# Mean nearest-neighbour distance and density of crystals that contain cadmium

The following table gives calculated mean nearest-neighbour distance and density for 17 crystals that contain cadmium. The calculations used SevenNet-l3i5 and were carried out with SevenNet 0.13.0. Mean atomic masses are included for reference. They follow from the formula of each crystal.

\begin{tabular}{lrrrr}
\hline
crystal & structure & mean atomic mass (u) & mean nearest-neighbour distance (Å) & density (g/cm³) \\
\hline
ZrCdF6 & R-3m & 40 & 2.2509 & 6.53 \\
BeCd3O4 & P3m1 & 51 & 2.0045 & 5.84 \\
CdSnO3 & R-3 & 56 & 2.1194 & 6.81 \\
MgCd5O6 & P31m & 57 & 2.1304 & 5.82 \\
Mg3Cd3Se2S4 & Cm & 58 & 2.6650 & 4.71 \\
ZnCd3O4 & Pmm2 & 58 & 2.1503 & 6.43 \\
Zn2Cd2SeS3 & Cm & 66 & 2.4302 & 4.58 \\
CdS & rock salt & 72 & 2.7529 & 5.75 \\
Cd2SeO & R-3m & 80 & 2.5708 & 7.24 \\
MnCd & CsCl type & 84 & 2.8460 & 7.83 \\
CdGeAs2 & Pmn2\_1 & 84 & 2.4894 & 5.20 \\
CdSe & zinc blende & 96 & 2.6890 & 5.31 \\
CdPbS2 & R3m & 96 & 2.6497 & 5.16 \\
Cd7Pd3 & Im-3m & 111 & 2.8046 & 8.43 \\
Cd2Hg3Te3Se2 & Cm & 137 & 2.7635 & 6.64 \\
TmCd & CsCl type & 141 & 3.2071 & 9.20 \\
Cd2AgAuBi2 & R3m & 158 & 2.9375 & 10.01 \\
\hline
\end{tabular}

In general, a higher mean atomic mass is accompanied by a larger mean nearest-neighbour distance, with some exceptions. CdGeAs2 and Mg3Cd3Se2S4 run against the tendency: with a mean atomic mass of 84 u against 58 u, CdGeAs2 has the higher mean atomic mass, whereas its mean nearest-neighbour distance, 2.4894 Å against 2.6650 Å, is smaller.